### Computed band gaps for crystals of three elements

Calculated values of the band gaps for 7 crystals of three elements are summarized below. The calculations used LAK as implemented in VASP. The calculations start from structures that had been relaxed with PBEsol. The mean atomic mass needs no calculation, since it follows from the chemical formula alone.

| crystal | structure | band gap (eV) | mean atomic mass (u) |
|---|---|---|---|
| AlAuTe2 | R3m | 0.000 | 119.8 |
| WSbO4 | I4_1/a | 0.000 | 61.6 |
| W3TeO12 | Amm2 | 1.930 | 54.4 |
| ZrSnO3 | cubic perovskite | 2.308 | 51.6 |
| YAlO3 | I4/mcm | 4.367 | 32.8 |
| YAlO3 | R-3c | 5.889 | 32.8 |
| MgSiO3 | Cm | 2.494 | 20.1 |

As a rule, though not without exceptions, the crystals with the higher mean atomic masses show the smaller band gaps. An example that departs from the trend is YAlO3 (R-3c). Its mean atomic mass of 32.8 u lies above the 20.1 u of MgSiO3, yet its band gap is larger: 5.889 eV against 2.494 eV.